## Crystals that contain cobalt, with calculated formation energy and mean nearest-neighbour distance

For 16 crystals that contain cobalt, the formation energy and mean nearest-neighbour distance given here were computed at the PBEsol level using CP2K 2026.2.

| crystal | structure | formation energy (eV/atom) | mean nearest-neighbour distance (Å) |
|---|---|---|---|
| In8CoCuPd2 | I4/mmm | -0.1978 | 2.6809 |
| CoAg | WC type | 0.4839 | 2.6759 |
| CoAu3Sn4 | P2/m | -0.0768 | 2.6757 |
| CoPtW2 | Pmm2 | -0.0943 | 2.6714 |
| Nb4CoP | P4/mcc | -0.4836 | 2.5494 |
| Mn2CoPt | P4/mmm | -0.2010 | 2.5305 |
| GaCo | CsCl type | -0.3035 | 2.4685 |
| YCo6Ge6 | P6/mmm | -0.3285 | 2.4548 |
| CoRuSi2 | P4/mmm | -0.5374 | 2.4379 |
| CoReGe2 | P2_1 | 0.0357 | 2.4063 |
| CoPt3Si2Ge2 | Pm | -0.5500 | 2.4060 |
| ZrCo6Si3Ge3 | P-6m2 | -0.4701 | 2.3843 |
| CoPtSi | half-Heusler | -0.5050 | 2.3680 |
| Co3RuSi3Ge | R3 | -0.4799 | 2.3292 |
| CoWP | Pnma | -0.5063 | 2.2336 |
| CoNiSiS4 | Cm | -0.5688 | 2.1985 |

The highest formation energy in the table belongs to CoAg (0.4839 eV/atom), and the lowest to CoNiSiS4 (-0.5688 eV/atom). There is a general tendency for the formation energy to increase along with the mean nearest-neighbour distance, with some departures from it. One departure concerns Nb4CoP and CoReGe2. The mean nearest-neighbour distance is 2.5494 Å for Nb4CoP and 2.4063 Å for CoReGe2, while the formation energy is -0.4836 eV/atom and 0.0357 eV/atom respectively, so the formation energy of Nb4CoP is lower despite the larger mean nearest-neighbour distance. Averaged over the 6 crystals that contain silicon, the formation energy is -0.5185 eV/atom. The remaining crystals average -0.1672 eV/atom.